Elastic constant C13, elastic constant C33 and density for a set of crystals of four elements

This table summarizes calculated values of elastic constant C13, elastic constant C33 and density for 11 crystals of four elements. Each value comes from PET-OMat-S, as implemented in UPET.

```
crystal      structure  C13 (GPa)  C33 (GPa)  density (g/cm³)
In3SbPN           P3m1       35.8      109.4             5.54
MnCoC2O6           R-3       65.3      123.7             3.80
MgZn2Hg2Te5      I-4m2       30.1       49.3             5.94
ScAl2InN4         R-3m       73.8      446.4             5.42
VTlSnC            P3m1       49.6      118.6             7.58
Zn3Cd5Se7S         R3m       31.7       89.3             5.16
NiCu2Ag3Sn2        R3m       64.2      130.9             9.26
AlGaAsP3          P3m1       32.5       89.7             3.26
TiTa2AlCo8        P3m1      120.0      324.8            10.21
Ti2VCN2          P-3m1      162.6      483.9             5.44
ZrVSiC             R3m      112.7      256.1             5.44
```

Within this table, the density and the elastic constant C13 show no clear relation to each other. Among these crystals, TiTa2AlCo8 has the highest density, at 10.21 g/cm³, while AlGaAsP3 has the lowest, at 3.26 g/cm³.